The table lists 6 crystals that contain boron with their minimum direct gaps. We calculated these values with HSEsol, using VASP 6.6.1. All structures had been relaxed with PBEsol before these calculations. The calculations do not produce the mean atomic mass. We obtain it from the formula of each crystal.

\begin{tabular}{lrrr}
\hline
crystal & structure & mean atomic mass (u) & minimum direct gap (eV) \\
\hline
Ga5BAs6 & P3m1 & 67.4 & 0.5 \\
AlBAs2 & P-4m2 & 46.9 & 1.3 \\
Cu4BN2Cl & P4/mmm & 41.1 & 0.4 \\
Y2GaBN4 & Pm & 39.3 & 2.9 \\
AlBP2 & P-4m2 & 24.9 & 1.4 \\
AlBN2 & P-4m2 & 16.5 & 4.3 \\
\hline
\end{tabular}

AlBN2 has the largest minimum direct gap in the table, at 4.3 eV. Cu4BN2Cl has the smallest, at 0.4 eV. Crystals with a higher mean atomic mass tend to have a smaller minimum direct gap. The trend is not strict.

An exception appears for Ga5BAs6 and Cu4BN2Cl. Their mean atomic masses are 67.4 u and 41.1 u, so the mean atomic mass of Ga5BAs6 is higher. Their minimum direct gaps are 0.5 eV and 0.4 eV, so the minimum direct gap of Ga5BAs6 is larger. For the 3 crystals that contain nitrogen, the minimum direct gap averages 2.5 eV. For the others, it averages 1.1 eV. The minimum direct gap decreases monotonically in AlBN2 4.3 eV, AlBP2 1.4 eV, AlBAs2 1.3 eV, where one element goes down its group.